Each row gives the electron affinity, ionisation energy and minimum direct gap of one of 15 films with (010) faces, as calculated with r2SCAN in VASP 6.6.1. The crystal structures were relaxed beforehand with PBEsol.

| crystal | crystal structure | film | electron affinity (eV) | ionisation energy (eV) | minimum direct gap (eV) |
|---|---|---|---|---|---|
| Rb4PdPtC4(010) | C2/m | 10.7 Å | 0.95 | 2.1 | 1.19 |
| Sc2GaN3(010) | Immm | 6.7 Å | 2.79 | 4.2 | 1.51 |
| NaHO(010) | P2_1/m | 8.4 Å | 1.13 | 4.4 | 3.34 |
| Ga2HgSe2(010) | C2/m | 7.5 Å | 3.88 | 4.8 | 0.99 |
| In3Sb2P(010) | Imm2 | 20.1 Å | 4.20 | 4.8 | 0.55 |
| In3SbAsP(010) | Imm2 | 4.4 Å | 3.69 | 5.0 | 1.28 |
| Al2GaIn3As3P3(010) | Cm | 6.1 Å | 4.71 | 5.4 | 0.93 |
| Ta2O5(010) | Cmmm | 19.5 Å | 4.53 | 5.9 | 2.36 |
| Cd3Se2S(010) | Imm2 | 19.1 Å | 4.54 | 6.1 | 1.53 |
| LiC(010) | Immm | 4.8 Å | 2.31 | 6.2 | 3.95 |
| CsPbI3(010) | Pnma | 4.8 Å | 2.72 | 6.2 | 3.52 |
| TaNbO5(010) | P2_1/m | 5.7 Å | 3.77 | 6.4 | 2.89 |
| LiGaS2(010) | Pna2_1 | 15.8 Å | 3.22 | 6.7 | 3.43 |
| ZrO2(010) | Pnma | 4.0 Å | 2.37 | 7.7 | 5.36 |
| TiO2(010) | Pnma | 7.5 Å | 4.36 | 8.1 | 3.76 |

Ionisation energy and minimum direct gap tend to rise together in this table. Al2GaIn3As3P3(010) goes against this: its ionisation energy is higher than that of Sc2GaN3(010) (5.4 eV against 4.2 eV), yet its minimum direct gap is smaller (0.93 eV against 1.51 eV). For the 5 crystals that contain oxygen, the mean ionisation energy is 6.5 eV, against 5.2 eV for the others.